Using VASP and PBEsol, the distance to the site's neighbours and maximum gap near the Fermi level were calculated for 11 point defects in crystals that contain selenium. The results are tabulated below.

| crystal | crystal structure | defect | mean distance to neighbours (Å) | max. gap near the Fermi level (eV) |
|---|---|---|---|---|
| BeSe | wurtzite | As-doped, −3% biaxial strain in the (0001) plane, cell of 36 atoms | 2.1835 | 2.30 |
| As2Se2S | – | 25% P, sheet | 2.3471 | 0.69 |
| Zn2SeS | P3m1 | Al-doped, cell of 36 atoms | 2.3727 | 1.53 |
| Cs2SiSe4 | C2/m | Al-doped, cell of 28 atoms | 2.3925 | 1.62 |
| MgZnCd2Se4 | Cm | Al-doped, cell of 32 atoms | 2.4229 | 1.06 |
| ZnCdTeSe | R3m | Cu-doped, cell of 28 atoms | 2.4455 | 0.62 |
| MgZn2Se3 | P3m1 | Al-doped, cell of 24 atoms | 2.4592 | 1.35 |
| Zn6SeS5 | P3m1 | Cl-doped, cell of 48 atoms | 2.5121 | 1.47 |
| CdSe | wurtzite | S-doped, cell of 36 atoms | 2.5447 | 0.55 |
| HfSe2 | – | Pt-doped, sheet, cell of 36 atoms | 2.5497 | 0.43 |
| Li2HfPbSe4 | Pmm2 | Bi-doped, cell of 32 atoms | 2.7924 | 0.53 |

In general, the maximum gap near the Fermi level falls as the distance to the site's neighbours rises, though not in every case. The trend does not hold for Cl-doped Zn6SeS5 and As2Se2S with 25% P. Although the distance to the site's neighbours of Cl-doped Zn6SeS5 is larger (2.5121 Å compared with 2.3471 Å), its maximum gap near the Fermi level of 1.47 eV is larger than the 0.69 eV of As2Se2S with 25% P. Of all entries, Bi-doped Li2HfPbSe4 shows the largest distance to the site's neighbours (2.7924 Å). At the other end stands As-doped BeSe, with 2.1835 Å.